Crystals that contain germanium and their density and Fermi velocity

For 6 crystals that contain germanium, this entry gives density and Fermi velocity as obtained from PBEsol calculations in GPAW 26.7.0.

| crystal | density (g/cm³) | mean Fermi velocity (×10⁵ m/s) |
|---|---|---|
| TiGe3 (I4/mmm) | 6.683 | 4.60 |
| TiWGe2 (P4mm) | 10.249 | 4.90 |
| GeSnCS (R3m) | 5.173 | 7.15 |
| HfGeSnC (R3m) | 7.739 | 7.17 |
| Li2AuGe (F-43m) | 8.007 | 9.75 |
| In3Ge (Fm-3m) | 7.322 | 12.07 |

In this set the density is highest for TiWGe2 (10.249 g/cm³) and lowest for GeSnCS (5.173 g/cm³). In this set, the Fermi velocity does not follow the density in any recognizable way.